# A table of crystals that contain arsenic with their formation energy and mean nearest-neighbour distance

The table covers 15 crystals that contain arsenic. Its columns give the formation energy and mean nearest-neighbour distance, computed with MACE-MPA-0 in MACE 0.3.16. The mean atomic mass is not a calculated result. It follows directly from the formula.

```
crystal	structure	formation energy (eV/atom)	mean nearest-neighbour distance (Å)	mean atomic mass (u)
Mg3As2	P-3m1	-0.592	2.6974	44.6
In3As2P	C222_1	-0.246	2.6159	87.5
GaIn3As4	R3m	-0.253	2.6110	89.2
AlWAs2	P3m1	0.315	2.6016	90.2
MnAg7As4	P-42m	0.113	2.5843	92.5
Al2Ga3As5	R3m	-0.406	2.4789	63.8
AlGaIn2AsP3	Pmm2	-0.348	2.4615	61.8
AlAs	Pa-3	-0.340	2.4525	51.0
Al3InAsP3	Amm2	-0.473	2.4245	45.5
AlGa4AsP4	Imm2	-0.447	2.3928	50.5
AgAsS	Pnma	-0.091	2.3549	71.6
MoAsP	Cmc2_1	-0.385	2.3437	67.3
Co3Ni3As4P2	Cm	-0.346	2.2645	59.5
KNaTaAsO6	F-43m	-2.113	2.0565	41.4
SrBiAsO6	P312	-1.722	1.9850	51.9
```

AlWAs2 has the highest formation energy in the table, at 0.315 eV/atom. KNaTaAsO6 has the lowest formation energy, at -2.113 eV/atom. Here formation energy and mean atomic mass mostly rise together. A higher formation energy usually comes with a higher mean atomic mass. AlAs and Al2Ga3As5 break the pattern. With -0.340 eV/atom against -0.406 eV/atom, AlAs has the higher formation energy. Its mean atomic mass of 51.0 u is lower than the 63.8 u of Al2Ga3As5.